Crystals that contain phosphorus: mean nearest-neighbour distance and band gap

Below are 17 crystals that contain phosphorus. Their mean nearest-neighbour distance and band gap were calculated with SCAN. The program was VASP. The mean atomic mass comes from the formula alone. No calculation was needed for it.

| crystal | structure | mean atomic mass (u) | mean nearest-neighbour distance (Å) | band gap (eV) |
|---|---|---|---|---|
| KPTeH2O3 | Cm | 31 | 1.55 | 3.4 |
| CoP2 | Pa-3 | 40 | 2.20 | 0.0 |
| NiP2 | Pa-3 | 40 | 2.20 | 0.0 |
| AlPSe4 | I-4 | 62 | 2.25 | 1.7 |
| In2BP3 | P3m1 | 56 | 2.26 | 0.2 |
| Mo3P2C | R32 | 60 | 2.34 | 0.0 |
| Al2AsP | P3m1 | 40 | 2.39 | 2.0 |
| Ga5InAs3P3 | Cm | 65 | 2.40 | 1.0 |
| CdGeAsP | I2_12_12_1 | 73 | 2.43 | 0.5 |
| Al3SbAsP | P3m1 | 51 | 2.45 | 0.7 |
| Al2GaIn5Sb2P6 | Pm | 70 | 2.50 | 0.0 |
| Mo6As5P | P-62m | 82 | 2.50 | 0.0 |
| NbP | I4_1md | 62 | 2.53 | 0.0 |
| Ta6As5P | P-62m | 124 | 2.57 | 0.0 |
| BaPd2AsP | P4mm | 91 | 2.63 | 0.0 |
| Zr3P4 | I-43d | 57 | 2.70 | 0.0 |
| Y2AsP | P4/mmm | 71 | 2.87 | 0.0 |

Y2AsP has the largest mean nearest-neighbour distance, with 2.87 Å. KPTeH2O3 has the smallest, with 1.55 Å. As a rule, a higher mean atomic mass goes with a larger mean nearest-neighbour distance in this table. Compare CdGeAsP with Zr3P4. CdGeAsP has a mean atomic mass of 73 u, Zr3P4 one of 57 u. Still, CdGeAsP has a smaller mean nearest-neighbour distance, with 2.43 Å against 2.70 Å.

Whether all of these crystals can be made is not answered by such calculations. Some of them have only been studied on paper.